Calculations with r2SCAN in VASP 6.6.1 supplied the volume per atom and minimum direct gap shown below for 14 crystals that contain lead. Mean atomic masses are derived from the formulae, not from the calculations. Calculations of this kind do not show whether all of these crystals can be made, and some exist only on paper.

| crystal | structure | mean atomic mass (u) | volume per atom (Å³) | minimum direct gap (eV) |
|---|---|---|---|---|
| K4PbTeC | R3m | 71.9 | 42.900 | 1.3 |
| Pb4TeSe3 | Cmmm | 149.2 | 30.809 | 0.5 |
| MgSn2Pb3Se6 | P3m1 | 113.1 | 27.250 | 0.3 |
| Zn2Pb3Se2S3 | Cm | 100.6 | 27.212 | 1.6 |
| Pb5SeS4 | I4/mmm | 124.3 | 27.010 | 0.6 |
| Ag3PbP7 | P2_1/m | 68.0 | 20.916 | 0.9 |
| HfSi2PbO8 | P3 | 47.5 | 20.888 | 2.3 |
| SrZr2PbO6 | Amm2 | 57.3 | 14.521 | 4.2 |
| BaHf2PbO6 | Pmm2 | 79.8 | 14.346 | 4.2 |
| BaZrHfPbO6 | I-4 | 71.0 | 14.319 | 3.9 |
| SrZr2PbO6 | I-42m | 57.3 | 14.061 | 3.9 |
| Zr2TiPb3O9 | Cmmm | 66.4 | 13.773 | 3.0 |
| CaSn2PbO6 | Fm-3m | 58.1 | 13.320 | 2.4 |
| Ge4PbO9 | C2 | 45.8 | 12.789 | 4.5 |

There is a general tendency for the minimum direct gap to be smaller in crystals with a larger volume per atom. Compared with CaSn2PbO6, SrZr2PbO6 (Amm2) has the larger volume per atom (14.521 Å³ against 13.320 Å³) and yet the larger minimum direct gap (4.2 eV against 2.4 eV).